The following table reports calculated densities of states near the Fermi level for 10 crystals of space group Pm. The calculations were made with TPSS, and VASP was used throughout. Structural relaxation preceded these calculations and was carried out with r2SCAN. The column of mean atomic mass is derived from the chemical formulae rather than from the calculations.

| crystal | DOS within 0.2 eV of the Fermi level (states/eV per atom) | mean atomic mass (u) |
|---|---|---|
| NbWCN | 0.513 | 75.7 |
| Hf3Pt4Si | 0.512 | 168.0 |
| ZrPt3Si2Ge2 | 0.490 | 109.7 |
| Co3PtSi2Ge2 | 0.388 | 71.7 |
| Pt4SiPb3 | 0.380 | 178.8 |
| InCu3Ag2Sn2 | 0.341 | 94.8 |
| CoPt3Si3Ge | 0.291 | 100.1 |
| Pt4SiSn3 | 0.268 | 145.6 |
| ZrHf2TiSi4 | 0.259 | 76.1 |
| Pt4SiGe3 | 0.249 | 128.3 |

Comparison of the density of states near the Fermi level with the mean atomic mass reveals no consistent tendency in either direction.